We calculate effective electron mass, mean nearest-neighbour distance and minimum direct gap for 10 crystals of space group I-4m2 with PBE, using SIESTA 5.4.2, and list them below.

| crystal | electron mass (mₑ) | mean nearest-neighbour distance (Å) | minimum direct gap (eV) |
|---|---|---|---|
| Al2GaSb3 | 0.05 | 2.7060 | 0.62 |
| Hf2SiGeO8 | 0.56 | 1.7849 | 4.38 |
| Ga5AsP4 | 0.08 | 2.4141 | 1.23 |
| Si4SnC5 | 0.30 | 1.9432 | 1.23 |
| La3Ti2N3O4 | 0.46 | 2.1622 | 1.04 |
| Cd4HgS5 | 0.09 | 2.5763 | 0.80 |
| ZrSi2GeO8 | 0.35 | 1.7207 | 0.94 |
| Al3Ga2In2As7 | 0.04 | 2.5321 | 0.50 |
| ZrHf2SiO8 | 0.59 | 1.8588 | 4.08 |
| CsGaF4 | 0.65 | 2.0347 | 5.37 |

The largest effective electron mass belongs to CsGaF4 (0.65 mₑ), the smallest to Al3Ga2In2As7 (0.04 mₑ). Sorting by minimum direct gap roughly sorts by effective electron mass too: the larger the minimum direct gap, the larger the effective electron mass, on the whole.

Compare Ga5AsP4 with ZrSi2GeO8: the minimum direct gap of Ga5AsP4 is larger at 1.23 eV (against 0.94 eV), but its effective electron mass of 0.08 mₑ is smaller than the 0.35 mₑ of ZrSi2GeO8. Crystals that contain oxygen (4 in the table) average 0.49 mₑ in effective electron mass, against 0.20 mₑ for the others.